Calculated shear modulus, minimum optical phonon frequency and bulk modulus of crystals that contain zinc

The shear modulus, minimum optical phonon frequency and bulk modulus reported here for 13 crystals that contain zinc are calculated values. They were obtained with UPET 0.3.1, using PET-MAD-S 1.6.

```
crystal              shear modulus (GPa)  min. optical phonon at Γ (cm⁻¹)  bulk modulus (GPa)
ZnGeN2 (R-3m)                     102.43                               99              218.30
Mg2ZnSeS2 (Cm)                     23.50                               82               59.46
Zn4WO7 (F-43m)                     35.63                               70              153.97
MgZnSe2 (R3m)                      22.49                               56               52.77
ZnCdPF (P-6m2)                     29.04                               56               74.17
Zn3CdF8 (C2/m)                     32.38                               51               93.74
CaZn2BiP (Pmmm)                    28.16                               45               53.67
Zn2Cd2TeSe3 (Pmm2)                 20.54                               42               50.12
Zn2Ag3 (R-3m)                      24.64                               41               86.90
Zn2Cd3Se2S3 (Cm)                   21.20                               39               59.94
Zn2InAgSe4 (Pm)                    18.35                               18               51.87
ZnPb2TeSe2 (I4/mmm)                16.28                              -87               45.06
ZnPb2Te3 (I4/mmm)                  15.97                             -108               33.48
```

The minimum optical phonon frequency is highest for ZnGeN2 (99 cm⁻¹) and lowest for ZnPb2Te3 (-108 cm⁻¹). In general, a higher shear modulus is accompanied by a higher minimum optical phonon frequency. An exception to this trend is Zn3CdF8: its shear modulus is higher than that of Mg2ZnSeS2 (32.38 GPa vs 23.50 GPa), yet its minimum optical phonon frequency is lower (51 cm⁻¹ vs 82 cm⁻¹). In the table of phonon frequencies, negative values denote imaginary frequencies, which indicate that the structure is not stable in this form.